# Calculated maximum atomic spin moment, formation energy and band gap on the k-point mesh of crystals of space group I4/m

The maximum atomic spin moment, formation energy and band gap on the k-point mesh of 9 crystals of space group I4/m were calculated with PBE+U in VASP 6.6.1, and the results are collected in the following table. Gaps under 0.1 eV are given as zero.

```
crystal    max. spin moment of an atom (μB)  formation energy (eV/atom)  gap on the k-point mesh (eV)
GdTl9S6                                 6.9                      −0.755                           1.0
Rb2NaGdF6                               6.8                      −3.562                           6.4
SrEu9Si6                                6.8                      −0.431                           0.0
EuPd4Si4                                6.7                      −0.540                           0.0
TlFe3O4                                 3.8                      −1.266                           0.8
InTlCo6O8                               2.6                      −1.164                           0.4
Sr2NiTeO6                               1.8                      −2.322                           2.0
Ni6PbO8                                 1.7                      −0.984                           0.4
SrV2TlF11                               1.1                      −2.987                           1.9
```

The formation energy and the band gap on the k-point mesh tend to move in opposite directions: where the formation energy is higher, the band gap on the k-point mesh is usually smaller. A case that runs against it is GdTl9S6, whose formation energy of −0.755 eV/atom exceeds the −1.164 eV/atom of InTlCo6O8, while its band gap on the k-point mesh of 1.0 eV is larger than the value for InTlCo6O8, 0.4 eV.